This memo reports the volume per atom and density of 13 crystals that contain titanium. All values were calculated with CHGNet 0.3.0 using the chgnet package.

| crystal | structure | volume per atom (Å³) | density (g/cm³) |
|---|---|---|---|
| MgTi2O5 | Cmcm | 11.689 | 3.55 |
| TiGe | zinc blende | 25.945 | 3.86 |
| Ca2TiVO6 | P4/mmm | 11.594 | 3.94 |
| TiC | P6_3mc | 12.008 | 4.14 |
| ZrHfTi2S8 | Pm | 19.182 | 4.49 |
| TiC | rock salt | 10.172 | 4.89 |
| TiNb3O8 | Immm | 11.866 | 5.30 |
| BaSrTi2O6 | Pmm2 | 12.929 | 5.35 |
| TiSnO4 | Pmn2_1 | 11.611 | 5.50 |
| TiSnO4 | R-3m | 10.400 | 6.14 |
| HfTiSiC | R3m | 14.478 | 7.64 |
| TiRh | P4/mmm | 15.076 | 8.30 |
| TiFe2Sn | Heusler | 13.816 | 8.36 |

The density and the volume per atom of these crystals do not appear to be related in any clear way. Density equals the mean atomic mass divided by the volume per atom. With the mass in u and the volume in Å³, the quotient is multiplied by 1.6605 to obtain g/cm³.

A mean volume per atom of 11.681 Å³ is obtained for the 6 crystals that contain oxygen, against 15.811 Å³ for all others. Of the crystals in the table, TiGe has the largest volume per atom, at 25.945 Å³, and TiC (rock salt) has the smallest, at 10.172 Å³.